For 14 crystals of two elements, the density and volume per atom were calculated with r2SCAN, using VASP, and the results are collected in the table.

| crystal | density (g/cm³) | volume per atom (Å³) |
|---|---|---|
| Nb3Pb (Cu3Au type) | 10.5 | 19.15 |
| AuBi3 (Cu3Au type) | 12.3 | 27.85 |
| HfO2 (Pa-3) | 10.3 | 11.29 |
| IrPb (CsCl type) | 17.3 | 19.17 |
| ZnTe (NiAs type) | 6.8 | 23.69 |
| CaH2 (fluorite) | 1.8 | 13.28 |
| ScTi (Pmma) | 3.7 | 20.68 |
| ScAu3 (P6_3/mmc) | 14.6 | 18.14 |
| SiGe3 (P6_3mc) | 4.6 | 22.04 |
| PdPt (Imma) | 16.6 | 15.11 |
| TiO (rock salt) | 5.5 | 9.72 |
| NbW5 (Cmmm) | 17.2 | 16.24 |
| FeS2 (Pnnm) | 4.9 | 13.47 |
| Cu4Ag5 (I4/mmm) | 9.9 | 14.83 |

No crystal here exceeds AuBi3 in volume per atom, which reaches 27.85 Å³, and none falls below TiO, which comes to 9.72 Å³. The density and the volume per atom show no clear relation in this table. A crystal's density is set by how heavy its atoms are on average and how much room each one takes. Taking the mean atomic mass in u over the volume per atom in Å³ and multiplying by 1.6605 yields the density in g/cm³.